Shear modulus, elastic constant C44 and elastic constant C12 of crystals of space group I-4m2

8 crystals of space group I-4m2 with their shear modulus, elastic constant C44 and elastic constant C12, calculated with PET-OMAD-S in UPET. The calculations leave open whether every crystal here can be made. Some are known only on paper.

| crystal | shear modulus (GPa) | C44 (GPa) | C12 (GPa) |
|---|---|---|---|
| SrCuAgGe2 | 38.1 | 42.64 | 28 |
| Zn4BeTe5 | 25.1 | 33.33 | 21 |
| Al3Ga2In2Sb7 | 24.4 | 31.49 | 19 |
| In5BiSb4 | 20.8 | 27.37 | 21 |
| In2AgAsSe2 | 17.2 | 24.22 | 31 |
| Ge3Pb5C2 | 18.6 | 20.99 | 35 |
| Cd3TeS2 | 14.5 | 18.86 | 33 |
| ScSnSe2I | 9.6 | 7.82 | 41 |

SrCuAgGe2 tops the table in shear modulus with 38.1 GPa, and ScSnSe2I comes last with 9.6 GPa. On the whole, the higher the elastic constant C44, the higher the shear modulus. Against the trend, In2AgAsSe2 has a higher elastic constant C44 than Ge3Pb5C2, 24.22 GPa against 20.99 GPa, while its shear modulus of 17.2 GPa is lower than the 18.6 GPa of Ge3Pb5C2.